### A table of crystals that contain gallium with their band gaps

Below are the band gaps of 9 crystals that contain gallium. We calculated them with LAK, using VASP. The structures were relaxed beforehand with LDA. Mean atomic mass comes from the chemical formula alone. No calculation was needed for it.

| crystal | band gap (eV) | mean atomic mass (u) |
|---|---|---|
| AlGaIn4P3N3 (P3m1) | 0.000 | 58 |
| GaSb3As4 (R3m) | 0.000 | 92 |
| HfGa6Fe6 (Immm) | 0.000 | 72 |
| Ga4Sb3N (Amm2) | 0.000 | 82 |
| GaAlSb2 (P3m1) | 0.812 | 85 |
| AlGa2In3N6 (P31m) | 1.421 | 50 |
| AlGa2InP4 (Cm) | 2.037 | 51 |
| GaAl3As4 (R3m) | 2.049 | 56 |
| GaAlN2 (P3m1) | 3.979 | 31 |

Here band gap and mean atomic mass mostly move in opposite directions. A larger band gap usually comes with a lower mean atomic mass. GaAlSb2 is an exception. Its band gap is larger than that of AlGaIn4P3N3 (0.812 eV against 0.000 eV). Yet its mean atomic mass is higher: 85 u against 58 u. The mean band gap is 1.716 eV for the 6 crystals that contain aluminium, and 0.000 eV for the rest.

Calculations like these do not tell us whether every crystal here can be made. Some exist only on paper.